**Calculated net spin moment per atom, degree of spin polarisation near the Fermi level and density of states near the Fermi level of crystals that contain nitrogen**

This report covers 8 crystals that contain nitrogen. Their net spin moment per atom, degree of spin polarisation near the Fermi level and density of states near the Fermi level were obtained from revTPSS calculations carried out in VASP and are given in the following table. Before the present calculations, PBE had been used to relax the crystal structures. It should be stated that the mean atomic mass follows from the formula alone and is not a calculated quantity.

```
crystal          net moment per atom (μB)  degree of spin polarisation (%)  mean atomic mass (u)  DOS within 0.2 eV of the Fermi level (states/eV per atom)
TmN (rock salt)                       1.0                            96.56                  91.5                                                       3.50
VBiN2F2 (Cmmm)                        0.2                             3.10                  54.3                                                       0.26
CoCu3N (R3m)                          0.2                            21.40                  52.7                                                       0.68
Co4N (P-43m)                          0.9                            38.52                  49.9                                                       1.12
CoNi3N (R3m)                          0.2                            26.92                  49.8                                                       1.17
Fe4N (P-43m)                          1.8                            57.98                  47.5                                                       0.97
ZrCrN2 (P4/mmm)                       0.7                            27.44                  42.8                                                       0.36
TiCrN2 (P4/mmm)                       0.6                            24.29                  32.0                                                       0.31
```

On the whole, degree of spin polarisation near the Fermi level and net spin moment per atom move in the same direction across the table, although individual crystals depart from this. The comparison of TmN with Fe4N runs against this tendency. Although the degree of spin polarisation near the Fermi level of TmN is higher, at 96.56 % compared with 57.98 %, its net spin moment per atom of 1.0 μB is smaller than the 1.8 μB of Fe4N.